## Calculated longitudinal speed of sound, elastic constant C13 and transverse speed of sound of crystals of space group P6_3/mmc

LDA calculations in GPAW 26.7.0 give the longitudinal speed of sound, elastic constant C13 and transverse speed of sound shown below for 9 crystals of space group P6_3/mmc.

```
crystal  longitudinal speed of sound (km/s)  C13 (GPa)  transverse speed of sound (km/s)
NaAuSe                                 2.88      19.07                              1.28
BaAgAs                                 3.93      34.28                              2.27
SrAgAs                                 4.21      31.45                              2.44
BaLiAs                                 4.21      26.89                              2.56
Al                                     6.63      61.89                              3.28
Li3As                                  5.68       3.38                              3.58
TaBeSi                                 6.18     120.28                              3.65
KNbO2                                  7.38      66.80                              4.32
TiBeSi                                 8.84      96.26                              5.42
```

- Of all entries, TaBeSi has the highest elastic constant C13, at 120.28 GPa, and Li3As the lowest, at 3.38 GPa.
- Broadly, a crystal with a higher longitudinal speed of sound also has a higher elastic constant C13.
- An exception: Li3As has the higher longitudinal speed of sound (5.68 km/s against 3.93 km/s for BaAgAs) but a lower elastic constant C13 (3.38 GPa against 34.28 GPa).
- The 4 crystals that contain arsenic have a mean elastic constant C13 of 24.00 GPa, the others one of 72.86 GPa.